Using VASP at the rev-vdW-DF2 level, we obtain the density, volume per atom and formation energy for 20 crystals that contain bismuth. The table below summarizes them. The column of mean atomic masses follows from the formulas and owes nothing to the calculations.

| crystal | structure | mean atomic mass (u) | density (g/cm³) | volume per atom (Å³) | formation energy (eV/atom) |
|---|---|---|---|---|---|
| GaBBiAs | R3m | 91.11 | 7.12 | 21.244 | 0.2222 |
| ScGe3BiTe6 | R3m | 112.49 | 6.31 | 29.600 | −0.3517 |
| Bi2SO2 | R3m | 96.40 | 8.29 | 19.317 | −0.8973 |
| BiAs3Te4Se2 | R3m | 110.21 | 6.57 | 27.840 | −0.0919 |
| BiS | P-3m1 | 120.52 | 7.29 | 27.436 | −0.3837 |
| PdBi2S6 | C2/m | 79.64 | 5.63 | 23.503 | −0.3096 |
| CoBiS3 | C2/m | 72.82 | 5.56 | 21.747 | −0.3951 |
| SiPbBi2 | R3m | 163.31 | 8.05 | 33.672 | 0.3445 |
| Ge2BiSb3Se8 | R3m | 96.52 | 6.10 | 26.264 | −0.2699 |
| MnBi2Te2S2 | R3m | 113.17 | 6.94 | 27.098 | −0.2918 |
| Bi4Te3O3 | R3m | 126.67 | 8.65 | 24.314 | −0.5858 |
| RuBiCl | P3m1 | 115.17 | 8.23 | 23.239 | 0.0857 |
| MnBiO3 | R3m | 62.38 | 8.26 | 12.544 | −1.5759 |
| GeBi2Te2S2 | R-3m | 115.70 | 7.09 | 27.087 | −0.0941 |
| CuBiHN | R3m | 71.89 | 8.63 | 13.832 | 0.6779 |
| NbPb2BiO6 | Pmm2 | 81.23 | 7.94 | 16.981 | −1.8147 |
| Hg3Bi2S2Cl8 | C2/m | 91.16 | 5.64 | 26.842 | −0.8449 |
| CuBiCl2O | Cmcm | 71.89 | 6.32 | 18.891 | −0.8913 |
| BiSb3Te5Se | Cm | 129.12 | 6.64 | 32.310 | −0.1716 |
| Bi5SbTe4S5 | Cm | 122.49 | 6.82 | 29.836 | −0.3183 |

The volume per atom spans a range from 12.544 Å³ for MnBiO3 to 33.672 Å³ for SiPbBi2. Crystals with a larger volume per atom mostly have a higher mean atomic mass as well. ScGe3BiTe6 and Bi4Te3O3 depart from the trend. With a volume per atom of 29.600 Å³, ScGe3BiTe6 exceeds Bi4Te3O3 (24.314 Å³), yet the mean atomic mass of ScGe3BiTe6, 112.49 u, is lower than that of Bi4Te3O3, 126.67 u.